Films that contain carbon: calculated work function, surface energy and mean nearest-neighbour distance

This memo covers 8 films that contain carbon. For each one the table gives the work function, surface energy and mean nearest-neighbour distance, calculated with r2SCAN in the unnamed code.

```
crystal	crystal structure	film	work function (eV)	surface energy (J/m²)	mean nearest-neighbour distance (Å)
Ti2CN(110)	P4/mmm	6.4 Å	3.43	1.59	2.0876
YTaC2(11-20)	R-3m	4.9 Å	3.50	2.87	2.2100
NbVC2(11-20)	P-6m2	8.8 Å	3.64	2.51	2.0443
TiWC2(11-20)	P-6m2	7.2 Å	4.10	2.41	2.0237
Zr3C2(0001)	R-3c	5.4 Å	4.21	2.51	2.0296
NbWCN(11-20)	P3m1	7.3 Å	4.38	3.48	2.1095
Si3C(11-20)	R3m	9.9 Å	4.87	0.94	1.9939
SiC(11-20)	R3m	4.6 Å	5.11	2.89	1.7119
```

I find the largest mean nearest-neighbour distance for YTaC2(11-20), 2.2100 Å, and the smallest mean nearest-neighbour distance for SiC(11-20), 1.7119 Å. I see a tendency for the work function to run against the mean nearest-neighbour distance: where the mean nearest-neighbour distance is larger, the work function is mostly smaller. An example against the trend: NbWCN(11-20) has a larger mean nearest-neighbour distance than NbVC2(11-20), 2.1095 Å compared with 2.0443 Å, and still a larger work function, 4.38 eV compared with 3.64 eV.